Computed densities for a set of crystals of three elements

The following table holds results for 7 crystals of three elements, namely their densities. These were computed with rVV10 in the unnamed code. The mean atomic mass in the table is not a result of the calculations. It follows directly from the chemical formula.

| crystal | structure | mean atomic mass (u) | density (g/cm³) |
|---|---|---|---|
| BaZrO3 | I4/mcm | 55 | 6.0 |
| Sc2TeS2 | R3m | 56 | 3.9 |
| TaMo3S8 | Imm2 | 60 | 5.3 |
| Ge2SeS | Pm | 64 | 4.5 |
| Sr3PbO4 | I4mm | 67 | 6.2 |
| Cd3HgO4 | P2/m | 75 | 8.9 |
| WTeS | P3m1 | 114 | 8.5 |

Looking at the density column, Cd3HgO4 comes out on top with 8.9 g/cm³ and Sc2TeS2 at the bottom with 3.9 g/cm³. In this table, a higher mean atomic mass mostly goes along with a higher density.

One exception is Ge2SeS compared with BaZrO3: its mean atomic mass is higher, 64 u against 55 u, but its density of 4.5 g/cm³ is lower than the 6.0 g/cm³ of BaZrO3. Density depends on the mean atomic mass and the volume per atom, and for Ge2SeS the second of these decides the outcome. Each atom occupies 23.4 Å³, compared with 15.2 Å³ in BaZrO3, which makes Ge2SeS the less dense crystal despite its heavier atoms. Compare BaZrO3 and Sc2TeS2: the mean atomic mass is nearly equal (55 u and 56 u), yet the density differs clearly (6.0 g/cm³ and 3.9 g/cm³).